**Comparison of density of states near the Fermi level and mean nearest-neighbour distance across crystals that contain titanium**

For 8 crystals that contain titanium, the density of states near the Fermi level and mean nearest-neighbour distance were calculated with WC in Quantum ESPRESSO. The results follow.

```
crystal,structure,DOS within 0.2 eV of the Fermi level (states/eV per atom),mean nearest-neighbour distance (Å)
Ti3Au,Cu3Au type,1.586,2.84
TiAl,CsCl type,1.164,2.74
Ti2Zn,I4/mmm,0.981,2.73
TiZn3,Cu3Au type,0.777,2.72
TiPt,CsCl type,1.381,2.72
TiRu,CsCl type,0.254,2.64
Ti2WSi6,C222,0.276,2.54
TiWC2,P-6m2,0.521,2.17
```

Where the density of states near the Fermi level is higher, the mean nearest-neighbour distance is mostly larger too. TiWC2 and TiRu depart from this. TiWC2 has the higher density of states near the Fermi level (0.521 states/eV per atom against 0.254 states/eV per atom), yet its mean nearest-neighbour distance is smaller (2.17 Å against 2.64 Å). No crystal in the table exceeds the mean nearest-neighbour distance of Ti3Au, which is 2.84 Å. None falls below that of TiWC2, which is 2.17 Å.